Young's modulus, elastic constant C44 and volume per atom of crystals that contain copper

Below are 11 crystals that contain copper. For each one, the table shows the Young's modulus, elastic constant C44 and volume per atom that come out of our PET-OMat-S calculations in UPET 0.3.1.

| crystal | Young's modulus (GPa) | C44 (GPa) | volume per atom (Å³) |
|---|---|---|---|
| SrCuH3 (cubic perovskite) | 101.5 | 49 | 10.7 |
| CuAuI2 (R3m) | 27.5 | 10 | 31.2 |
| CuBr (zinc blende) | 34.2 | 19 | 23.2 |
| Ti4Al3CoCu8 (P4/mmm) | 102.7 | 93 | 13.6 |
| CdNi2Cu2Ge (P-6m2) | 68.6 | 11 | 13.4 |
| VGaCu2Se4 (I-4) | 52.1 | 26 | 22.5 |
| AlCu2W (P4/mmm) | 213.6 | 137 | 13.4 |
| TiCu4W (F-43m) | 164.6 | 59 | 13.3 |
| Sc2Ga8Cu (P4/mmm) | 80.7 | 34 | 17.4 |
| TaCu2Ru (P4/mmm) | 184.6 | 102 | 13.9 |
| Ta3Cu (Cu3Au type) | 75.3 | 86 | 16.9 |

When the Young's modulus goes up, the volume per atom mostly goes down. One exception shows up with TaCu2Ru and SrCuH3: TaCu2Ru has the higher Young's modulus (184.6 GPa against 101.5 GPa), and still its volume per atom is larger, 13.9 Å³ against 10.7 Å³. Sc2Ga8Cu and CdNi2Cu2Ge break the pattern too: Sc2Ga8Cu has the higher Young's modulus (80.7 GPa against 68.6 GPa), yet its volume per atom is larger, 17.4 Å³ against 13.4 Å³. If we scan the volume per atom column, CuAuI2 comes out on top and SrCuH3 ends up at the bottom.